Bulk modulus, mean nearest-neighbour distance and Poisson's ratio of crystals that contain vanadium

For 8 crystals that contain vanadium, the table gives the bulk modulus, mean nearest-neighbour distance and Poisson's ratio, as calculated with PET-OMAD-S+D3(BJ) in UPET.

```
crystal       structure  bulk modulus (GPa)  mean nearest-neighbour distance (Å)  Poisson's ratio
Na3LiVInO6           P1               46.31                                1.908            0.373
Na2Li2VInO6          Cm               42.98                                1.841            0.366
LuScV2O8          I-4m2              155.70                                1.779            0.343
NaLi3VInO6           P1               62.31                                1.840            0.316
Na4VInO6             Cm               49.85                                1.965            0.315
Li2VBiO6             R3               80.43                                1.903            0.266
Na4SrCaV8O24       P422               47.75                                1.792            0.260
NaVSeS            P-6m2               79.66                                2.483            0.229
```

Sorting by Poisson's ratio gives no clear order in the mean nearest-neighbour distance. The largest mean nearest-neighbour distance belongs to NaVSeS, at 2.483 Å. The smallest belongs to LuScV2O8, at 1.779 Å.